The maximum shift of a host atom and outward shift of the neighbours of 13 selenium vacancies in crystals that contain sulfur were computed with LAMMPS, using Stillinger-Weber, and are shown in the following table.

| crystal | crystal structure | defect | max. shift of a host atom (Å) | mean outward shift of neighbours (Å) |
|---|---|---|---|---|
| Cd2SeS | P3m1 | Se vacancy (site 2 of 2), cell of 31 atoms | 0.04 | -0.026 |
| Cd3SeS2 | P3m1 | Se vacancy, cell of 23 atoms | 0.05 | -0.037 |
| Cd4SeS3 | Pmm2 | Se vacancy, cell of 31 atoms | 0.06 | -0.038 |
| ZnCd2Se2S | I-4m2 | Se vacancy, cell of 29 atoms | 0.06 | 0.003 |
| Cd5Se2S3 | R3m | Se vacancy (site 2 of 2), cell of 29 atoms | 0.06 | -0.045 |
| Zn3SeS2 | R3m | Se vacancy, cell of 23 atoms | 0.07 | -0.051 |
| Zn2Cd4Se5S | P3m1 | Se vacancy (site 3 of 5), cell of 35 atoms | 0.08 | -0.057 |
| Cd6TeSe2S3 | Cm | Se vacancy (site 1 of 2), cell of 35 atoms | 0.09 | -0.033 |
| ZnCd6Se3S4 | R3m | Se vacancy (site 3 of 3), cell of 41 atoms | 0.09 | -0.068 |
| Zn2Cd4Se3S3 | P3m1 | Se vacancy (next to 4 Cd), cell of 35 atoms | 0.12 | -0.090 |
| Zn3CdSe2S2 | P3m1 | Se vacancy (next to 3 Cd and 1 Zn), cell of 31 atoms | 0.29 | -0.187 |
| Zn3Cd3Se2S4 | P3m1 | Se vacancy (next to 3 Cd and 1 Zn), cell of 35 atoms | 0.29 | -0.204 |
| Zn3CdSeS3 | P3m1 | Se vacancy, cell of 31 atoms | 0.33 | -0.215 |

Crystals with a larger outward shift of the neighbours mostly have a smaller maximum shift of a host atom. Compare the Se vacancy in Cd6TeSe2S3 with the Se vacancy in Cd5Se2S3. The outward shift of the neighbours of the Se vacancy in Cd6TeSe2S3 is larger (-0.033 Å against -0.045 Å), while its maximum shift of a host atom is larger (0.09 Å against 0.06 Å), contrary to the tendency.

Likewise, the Se vacancy in ZnCd2Se2S does not follow the tendency when set beside the Se vacancy in Cd3SeS2. Although the Se vacancy in ZnCd2Se2S has a larger outward shift of the neighbours than the Se vacancy in Cd3SeS2 (0.003 Å and -0.037 Å), its maximum shift of a host atom is larger, at 0.06 Å against 0.05 Å for the Se vacancy in Cd3SeS2. If we separate the 8 crystals that contain zinc from the rest, their mean outward shift of the neighbours is -0.109 Å, against -0.036 Å for the rest.